Here 11 films that contain nickel are compared by their maximum atomic spin moment, work function and surface energy, each value calculated with PBE as implemented in Quantum ESPRESSO.

| crystal | crystal structure | film | max. spin moment of an atom (μB) | work function (eV) | surface energy (J/m²) |
|---|---|---|---|---|---|
| Ni5Pd(100) | C2/m | 12.4 Å | 0.82 | 5.0 | 2.04 |
| Ni3Pd2(110) | I4/mmm | 7.6 Å | 0.89 | 5.0 | 1.73 |
| NiPt(110) | P4/mmm | 3.8 Å | 0.89 | 5.4 | 2.06 |
| Ni2Pd(10-10) | CdI2 type | 6.9 Å | 0.90 | 4.8 | 1.78 |
| NiPd(001) | Pmmn | 21.6 Å | 0.92 | 4.6 | 1.58 |
| Fe2Ni(001) | I4/mmm | 11.1 Å | 2.85 | 4.6 | 2.51 |
| Fe3Co2Ni(100) | Cmmm | 3.9 Å | 2.93 | 4.7 | 2.16 |
| FeNi(110) | P4mm | 3.5 Å | 2.95 | 4.6 | 2.29 |
| Fe2CoNi(100) | I-4m2 | 5.3 Å | 2.95 | 4.5 | 2.35 |
| Fe2NiRu(110) | P4/mmm | 6.3 Å | 3.00 | 4.9 | 2.09 |
| Mn2NiAu(110) | P4/mmm | 4.2 Å | 3.79 | 4.4 | 1.32 |

If the rows are compared pairwise, the one with the larger work function usually has the smaller maximum atomic spin moment. Compare Fe2NiRu(110) with NiPd(001). With 4.9 eV against 4.6 eV, Fe2NiRu(110) has the larger work function, and still its maximum atomic spin moment is larger: 3.00 μB against 0.92 μB. Of all entries, NiPt(110) shows the largest work function (5.4 eV), while Mn2NiAu(110) shows the smallest (4.4 eV).